## Distance to the site's neighbours and change in volume per atom for a set of tantalum-doped crystals that contain oxygen

Calculations with PBEsol in the unnamed plane-wave code give the distance to the site's neighbours and change in volume per atom of the 8 tantalum-doped crystals that contain oxygen listed here.

```
crystal,crystal structure,defect,mean distance to neighbours (Å),change in volume (%)
HfW2O8,P-3m1,"Ta-doped, cell of 33 atoms",1.85,0.972
W3MoO12,P4,"Ta-doped, cell of 32 atoms",1.92,3.872
Bi2SeO2,I4/mmm,"Ta-doped, cell of 25 atoms",1.94,3.744
CaIrO3,Cmcm,"Ta-doped, cell of 30 atoms",2.00,0.934
KLaRu2O6,Amm2,"Ta-doped, cell of 30 atoms",2.00,1.497
MoSnO4,I4_1md,"Ta-doped, cell of 24 atoms",2.00,0.957
KNbO3,R3m,"Ta-doped, cell of 45 atoms",2.00,-0.188
Ba2Nb5O9,P4/mmm,"Ta-doped, cell of 32 atoms",2.07,-0.086
```

There is a tendency for the distance to the site's neighbours to be smaller where the change in volume per atom is larger. Ta-doped Bi2SeO2 and Ta-doped HfW2O8 go against this tendency. The change in volume per atom of Ta-doped Bi2SeO2 is larger (3.744 % against 0.972 %), while its distance to the site's neighbours is larger: 1.94 Å against 1.85 Å. The largest change in volume per atom in the table belongs to Ta-doped W3MoO12 (3.872 %), the smallest to Ta-doped KNbO3 (-0.188 %).